**Density of states near the Fermi level and work function for a set of films with (11-20) faces**

RPBE calculations in SIESTA give the density of states near the Fermi level and work function of the 12 films with (11-20) faces listed here. The crystal structures come from an earlier relaxation with PBEsol.

```
crystal            crystal structure                     film  DOS within 0.2 eV of the Fermi level (states/eV per atom)  work function (eV)
NaMoO2(11-20)                   R-3m                    8.5 Å                                                        0.4                1.90
ScTaC2(11-20)                   R-3m                    6.3 Å                                                        0.2                3.04
CaSi2(11-20)                    R-3m                    5.8 Å                                                        0.4                3.26
Li4InAg2Bi(11-20)                R3m                    7.0 Å                                                        0.3                3.37
TaNbC2(11-20)                  P-6m2                    9.1 Å                                                        0.6                3.43
TiMoC2(11-20)                  P-6m2                    7.1 Å                                                        0.5                3.55
Mo2N(11-20)                     R-3m                    7.2 Å                                                        0.9                3.59
Al21Ag5Hg2(11-20)                  –  10 Å, Hg at the surface                                                        0.4                3.80
NiCu(11-20)                     R-3m                    7.4 Å                                                        1.0                3.88
Cd2NF(11-20)                    R-3m                    5.2 Å                                                        0.5                4.06
CoNiPd(11-20)                   P3m1                    3.9 Å                                                        1.4                4.15
CuAuSn2(11-20)                 P-3m1                    4.2 Å                                                        0.5                4.20
```

The density of states near the Fermi level is highest for CoNiPd(11-20) and lowest for ScTaC2(11-20), at 1.4 states/eV per atom and 0.2 states/eV per atom. A larger work function tends to go with a higher density of states near the Fermi level.

Exceptions exist. For Al21Ag5Hg2(11-20), the work function is 3.80 eV and the density of states near the Fermi level 0.4 states/eV per atom, for TaNbC2(11-20) they are 3.43 eV and 0.6 states/eV per atom, so the work function of Al21Ag5Hg2(11-20) is larger while its density of states near the Fermi level is lower. For CoNiPd(11-20), work function 4.15 eV and density of states near the Fermi level 1.4 states/eV per atom, for CuAuSn2(11-20), 4.20 eV and 0.5 states/eV per atom: close in work function, clearly apart in density of states near the Fermi level.